For 7 silver-doped crystals, the substitution energy, change in volume per atom and maximum atomic spin moment were calculated with PBEsol using the unnamed plane-wave code, and the results are collected in the table below.

| crystal | crystal structure | defect | substitution energy (eV) | change in volume (%) | max. spin moment of an atom (μB) |
|---|---|---|---|---|---|
| Ge2SnO6 | C2 | Ag-doped, cell of 36 atoms | 7.3 | -1.0 | 0.2 |
| MgMoO4 | C2/m | Ag-doped, cell of 24 atoms | 6.6 | 3.3 | 0.4 |
| CaZnO2 | P3m1 | Ag-doped, cell of 48 atoms | 6.3 | -0.5 | 0.3 |
| VO2 | P4_2/mnm | Ag-doped, cell of 24 atoms | 5.8 | 5.6 | 0.9 |
| MgSe | wurtzite | Ag-doped, cell of 48 atoms | 3.5 | 0.0 | 0.2 |
| Al2NiO4 | spinel | Ag-doped, cell of 28 atoms | 1.4 | 2.9 | 1.7 |
| Ni5Pd | C2/m | Ag-doped, cell of 36 atoms | 0.7 | 1.5 | 0.7 |

Of the crystals listed, Ag-doped VO2 has the largest change in volume per atom (5.6 %) and Ag-doped Ge2SnO6 the smallest (-1.0 %). As a rule, though not in every case, the change in volume per atom is larger where the maximum atomic spin moment is larger. For Ag-doped CaZnO2 and Ag-doped MgSe the pattern is reversed: Ag-doped CaZnO2 has the larger maximum atomic spin moment (0.3 μB vs 0.2 μB) but the smaller change in volume per atom (-0.5 % vs 0.0 %). Defect energies are given for neutral defects, with atoms exchanged with the pure elements.